**Defect formation energy, maximum shift of a host atom and maximum atomic spin moment in point defects in crystals that contain selenium, calculated values**

This entry gives defect formation energy, maximum shift of a host atom and maximum atomic spin moment for 6 point defects in crystals that contain selenium. The values come from PBE+D3(BJ) calculations in the unnamed code.

```
crystal	crystal structure	defect	defect formation energy (eV)	max. shift of a host atom (Å)	max. spin moment of an atom (μB)
GaSe	R3m	Ga-on-Se antisite (site 1 of 2), +2% biaxial strain in the (0001) plane, cell of 28 atoms	3.94	0.153	0.1
TiSn3Se4S4	P3m1	Se vacancy (site 3 of 4), cell of 47 atoms	2.04	0.284	0.5
TiPt3Se7S	P3m1	Se vacancy (site 5 of 7), cell of 35 atoms	1.80	0.397	0.5
VSe2	CdI2 type	B interstitial, +1.5% biaxial strain in the (0001) plane, cell of 25 atoms	1.00	0.320	0.5
VWSe2S2	P3m1	W vacancy, cell of 23 atoms	5.30	0.112	0.6
Nb3VSe8	P3m1	Nb vacancy (site 3 of 3), cell of 35 atoms	4.60	0.102	0.8
```

For maximum shift of a host atom, the top value is 0.397 Å, for the Se vacancy in TiPt3Se7S. The bottom value is 0.102 Å, for the Nb vacancy in Nb3VSe8. The defect formation energy mostly runs against the maximum shift of a host atom. A larger maximum shift of a host atom tends to mean a lower defect formation energy. The Se vacancy in TiPt3Se7S goes against this: its maximum shift of a host atom is larger than that of the B interstitial in VSe2 (0.397 Å against 0.320 Å), yet its defect formation energy is higher (1.80 eV against 1.00 eV). The defects are neutral. Their energies are for atoms exchanged with the pure elements.